# Computed net spin moment per atom, degree of spin polarisation near the Fermi level and density of states near the Fermi level for crystals that contain nickel

Listed here are net spin moment per atom, degree of spin polarisation near the Fermi level and density of states near the Fermi level for 9 crystals that contain nickel. The values were obtained from calculations with SCAN in VASP.

```
crystal             net moment per atom (μB)  degree of spin polarisation (%)  DOS within 0.2 eV of the Fermi level (states/eV per atom)
V2NiIrSi2 (R3m)                          0.2                               99                                                       0.58
Ni2Pd (CdI2 type)                        0.6                               72                                                       1.11
MnCoNi6 (R-3m)                           1.2                               72                                                       1.07
CoNi6Pt (R-3m)                           0.8                               69                                                       0.95
NiPt (P4/mmm)                            0.6                               55                                                       0.87
Al2CoNi (Heusler)                        0.3                               37                                                       0.22
CoNiB (Fmmm)                             0.5                               35                                                       0.52
Fe2CoNi4Pd (Pmmm)                        1.4                               35                                                       0.41
MnNi3 (Cu3Au type)                       1.4                               23                                                       0.45
```

In general, the density of states near the Fermi level is higher where the degree of spin polarisation near the Fermi level is higher. Not all crystals follow this pattern. For V2NiIrSi2, the degree of spin polarisation near the Fermi level is 99 % and thus higher than the 69 % of CoNi6Pt, while the density of states near the Fermi level of V2NiIrSi2 (0.58 states/eV per atom) is lower than that of CoNi6Pt (0.95 states/eV per atom). The density of states near the Fermi level is highest for Ni2Pd and lowest for Al2CoNi, with values of 1.11 states/eV per atom and 0.22 states/eV per atom respectively.